# Table of density and mean nearest-neighbour distance for crystals that contain cadmium

Listed below are 10 crystals that contain cadmium with their density and mean nearest-neighbour distance, as calculated with PET-MAD-S 1.6 in UPET 0.3.1.

| crystal | structure | density (g/cm³) | mean nearest-neighbour distance (Å) |
|---|---|---|---|
| ZrCd3 | Cu3Au type | 8.45 | 3.10 |
| K2ZnCdAs2 | P-6m2 | 4.00 | 2.87 |
| CaCdAsCl | P-6m2 | 3.82 | 2.70 |
| CdSe | P3_221 | 6.22 | 2.67 |
| MgCd5Se6 | P3m1 | 5.16 | 2.63 |
| MgCdSe2 | R3m | 4.44 | 2.60 |
| ZnCdCu4Sn2S8 | C2 | 4.68 | 2.33 |
| CaCdF4 | R-3m | 4.78 | 2.33 |
| K2CdSe2O6 | R-3m | 4.18 | 1.95 |
| CdGe2SnN4 | Cm | 6.61 | 1.93 |

ZrCd3 showed the largest mean nearest-neighbour distance in the table (3.10 Å), while the smallest mean nearest-neighbour distance, 1.93 Å, was found for CdGe2SnN4. In these data, the density did not follow the mean nearest-neighbour distance in any recognisable way.